Scope: 11 point defects in crystals that contain aluminium. Quantities: distance to the site's neighbours and change in volume per atom. Method: CHGNet 0.3.0, run in the chgnet package.

| crystal | crystal structure | defect | mean distance to neighbours (Å) | change in volume (%) |
|---|---|---|---|---|
| Al2InN3 | P3m1 | 25% Pb | 2.269 | 10.5 |
| MgZnAl4O8 | F-43m | Sn-doped, cell of 28 atoms | 2.182 | 4.9 |
| AlInSbP | P3m1 | 25% Mg | 2.773 | -0.7 |
| Al2AsP | R3m | Ge-doped, cell of 32 atoms | 2.494 | 1.1 |
| Al4Co2CuIr | R-3m | Au-doped, cell of 32 atoms | 2.610 | 1.7 |
| ScAl2 | cubic Laves | 25% Hf | 3.144 | -1.2 |
| Al3InSb2As2 | C2 | Si-doped, cell of 32 atoms | 2.498 | -1.4 |
| Al4As3P | Amm2 | Te-doped, cell of 64 atoms | 2.738 | 1.0 |
| AlGa4InSb6 | P3m1 | Cd-doped, cell of 36 atoms | 2.811 | 0.7 |
| Zr2AlC | P6_3/mmc | 25% B | 2.384 | 1.1 |
| AlGaInP3 | C222_1 | Zn-doped, cell of 24 atoms | 2.392 | 0.3 |

The change in volume per atom is largest for Al2InN3 with 25% Pb, at 10.5 %, and smallest for Si-doped Al3InSb2As2, at -1.4 %. Most crystals with a larger change in volume per atom show a smaller distance to the site's neighbours. The tendency does not hold for Cd-doped AlGa4InSb6 and Si-doped Al3InSb2As2. Although Cd-doped AlGa4InSb6 has the larger change in volume per atom, 0.7 % against -1.4 %, its distance to the site's neighbours of 2.811 Å is larger than the 2.498 Å of Si-doped Al3InSb2As2.